## Calculated c-axis Drude plasma energy, transverse speed of sound and c-axis product of resistivity and mean free path for crystals of the NiAs type

We ran PBEsol calculations in Quantum ESPRESSO on 6 crystals of the NiAs type, and the table shows the resulting c-axis Drude plasma energy, transverse speed of sound and c-axis product of resistivity and mean free path.

| crystal | c-axis Drude plasma energy (eV) | transverse speed of sound (km/s) | c-axis product of resistivity and mean free path (×10⁻¹⁶ Ω m²) |
|---|---|---|---|
| TiAl | 3.7 | 3.41 | 11.502 |
| AlCu | 6.4 | 3.07 | 11.704 |
| NiSb | 6.0 | 2.52 | 10.292 |
| RhTe | 6.5 | 2.03 | 8.062 |
| PdSb | 6.6 | 1.91 | 10.328 |
| PdTe | 6.9 | 1.62 | 6.755 |

The transverse speed of sound ranges from 1.62 km/s for PdTe up to 3.41 km/s for TiAl. Sorting the table by c-axis Drude plasma energy shows the transverse speed of sound mostly falling, so crystals with a higher c-axis Drude plasma energy usually have a lower transverse speed of sound. The tendency does not hold for AlCu and NiSb. Although the c-axis Drude plasma energy of AlCu is higher (6.4 eV against 6.0 eV), its transverse speed of sound is higher than that of NiSb (3.07 km/s against 2.52 km/s). AlCu and RhTe match closely in c-axis Drude plasma energy (6.4 eV versus 6.5 eV) but are well apart in transverse speed of sound, where AlCu has 3.07 km/s and RhTe has 2.03 km/s.